# Table of effective electron mass and band gap for crystals of three elements

The following table contains the effective electron mass and band gap of 7 crystals of three elements. None of the values are measured. They were obtained from calculations with revPBE+D3(BJ) in CP2K. The crystal structures were relaxed beforehand with a different method, r2SCAN.

| crystal | electron mass (mₑ) | band gap (eV) |
|---|---|---|
| AlIn2As3 (Pm) | 0.03 | 0.3 |
| AlInSe3 (Cm) | 0.14 | 0.7 |
| AlGa2As3 (Pm) | 0.06 | 0.9 |
| AlInS3 (Cm) | 0.19 | 1.5 |
| AlInO3 (Cm) | 0.27 | 2.2 |
| Al2PO5 (P-1) | 1.65 | 3.7 |
| Si5GeN8 (Cc) | 0.60 | 4.5 |

Of all the entries, AlIn2As3 shows the smallest band gap and Si5GeN8 the largest, with values of 0.3 eV and 4.5 eV respectively. The band gap and the effective electron mass tend to rise together: most crystals with a larger band gap also have a larger effective electron mass. The comparison of AlGa2As3 with AlInSe3 runs against this pattern. Although AlGa2As3 has a larger band gap (0.9 eV versus 0.7 eV), its effective electron mass of 0.06 mₑ is smaller than that of AlInSe3 (0.14 mₑ). Grouping the table shows a difference in band gap: a mean of 1.2 eV for the 4 crystals that contain indium, and 3.0 eV for the rest. The band gap decreases steadily along the series AlInO3 2.2 eV, AlInS3 1.5 eV, AlInSe3 0.7 eV, in which one element is replaced by the next one down its group.